The table lists the formation energy, mean nearest-neighbour distance and density of 9 crystals that contain silicon. All values were calculated with optB88-vdW in SIESTA.

```
crystal	structure	formation energy (eV/atom)	mean nearest-neighbour distance (Å)	density (g/cm³)
HfMoSi4	Cmme	-0.26	2.6625	7.0
ZrIrSi	Pnma	-1.09	2.5845	10.5
NbIrSi	Pnma	-0.78	2.5149	11.4
RuSi2	fluorite	-0.11	2.4900	5.5
NiPdSi2	Pmmn	-0.32	2.4021	6.8
LuSiO	R-3m	-2.33	2.2847	7.3
ZnSiO3	R-3	-2.38	1.8343	5.1
YInSi2O7	C2	-2.90	1.7516	4.4
HfSiO4	I4_1/amd	-3.43	1.7244	6.8
```

Crystals with a larger mean nearest-neighbour distance mostly have a higher formation energy as well. ZrIrSi and RuSi2 form an exception. ZrIrSi has the larger mean nearest-neighbour distance of the two, with 2.5845 Å against 2.4900 Å. Its formation energy, however, is lower, with -1.09 eV/atom against -0.11 eV/atom. Among these crystals, the mean nearest-neighbour distance is largest for HfMoSi4 (2.6625 Å). It is smallest for HfSiO4 (1.7244 Å).